## Point defects in crystals that contain cobalt, calculated change in volume per atom, distance to the site's neighbours and density of states near the Fermi level

Calculated change in volume per atom, distance to the site's neighbours and density of states near the Fermi level of 15 point defects in crystals that contain cobalt (LDA, the unnamed code).

```
crystal	crystal structure	defect	change in volume (%)	mean distance to neighbours (Å)	DOS within 0.4 eV of the Fermi level (states/eV per atom)
Al8Co3Ni4Rh	P4/mmm	12.5% Cd	2.9	2.7856	0.5
Y2Ga8Co	Cmmm	Cd-doped, cell of 33 atoms	0.8	2.9492	0.3
Sc4Co7Ge6	Im-3m	8.33% Si	-0.4	2.3328	0.6
CoPdIr2Si8	Cmmm	Pt-doped, cell of 24 atoms	0.4	2.4730	0.2
Fe3CoB2	Fmm2	16.7% Mn, +1.6% biaxial strain in the (010) plane	0.4	2.4358	0.9
TiCoNiSi6	I4mm	Ag-doped, cell of 36 atoms	2.1	2.4836	0.3
MnGaCo2	Heusler	Ge-doped, cell of 32 atoms	0.1	2.3942	0.6
Co3Ni2Si10	C2/m	Cu-doped, cell of 30 atoms	0.8	2.3540	0.2
FeCo2Pt	C2/m	5.56% Ni	0.0	2.5449	1.2
CoSi2	fluorite	As-doped, cell of 24 atoms	0.9	2.2954	0.3
Co3Pd	Pmm2	16.7% Cu	1.0	2.5278	1.0
GdCo3B2	P6/mmm	16.7% C	-0.9	1.9681	0.5
Co2B	I4/mcm	P-doped, cell of 24 atoms	2.8	2.1698	1.1
CoNiPd2Ge4	Pm	12.5% Ga	-0.3	2.5644	0.3
CoNiGe2	Pmc2_1	25% Li	1.4	2.5526	0.4
```

For Co3Pd with 16.7% Cu the distance to the site's neighbours is 2.5278 Å and the density of states near the Fermi level 1.0 states/eV per atom, for CoNiGe2 with 25% Li they are 2.5526 Å and 0.4 states/eV per atom. Similar distance to the site's neighbours, clearly different density of states near the Fermi level. These entries show no clear dependence of the density of states near the Fermi level on the distance to the site's neighbours. The 4 crystals that contain silicon have a mean density of states near the Fermi level of 0.2 states/eV per atom, the others one of 0.7 states/eV per atom.